The following 9 crystals of space group Pnnm are shown with density, mean nearest-neighbour distance and formation energy. The calculations used PET-OMat-S and were run in UPET. Unlike the other values, the mean atomic mass follows directly from the formula.

| crystal | density (g/cm³) | mean nearest-neighbour distance (Å) | formation energy (eV/atom) | mean atomic mass (u) |
|---|---|---|---|---|
| FeS2 | 4.9 | 2.23 | -0.522 | 40 |
| CoAs2 | 7.4 | 2.35 | -0.287 | 70 |
| FeSe2 | 7.1 | 2.36 | -0.361 | 71 |
| FeAs2 | 7.4 | 2.37 | -0.248 | 69 |
| AlSe | 3.2 | 2.46 | -0.639 | 53 |
| FeTe2 | 8.1 | 2.55 | -0.184 | 104 |
| RuTe2 | 8.4 | 2.64 | -0.320 | 119 |
| Ag3Ir | 12.8 | 2.76 | 0.276 | 129 |
| Ag3Pt | 12.6 | 2.87 | -0.015 | 130 |

Where the formation energy is higher, the density is mostly higher as well. One exception is FeAs2 against RuTe2. FeAs2 has the higher formation energy (-0.248 eV/atom against -0.320 eV/atom), but its density is lower: 7.4 g/cm³ against 8.4 g/cm³. Going down the group in FeS2 -0.522 eV/atom, FeSe2 -0.361 eV/atom, FeTe2 -0.184 eV/atom, the formation energy rises at each step. At 0.276 eV/atom, the formation energy of Ag3Ir is the highest here. The formation energy of AlSe, -0.639 eV/atom, is the lowest.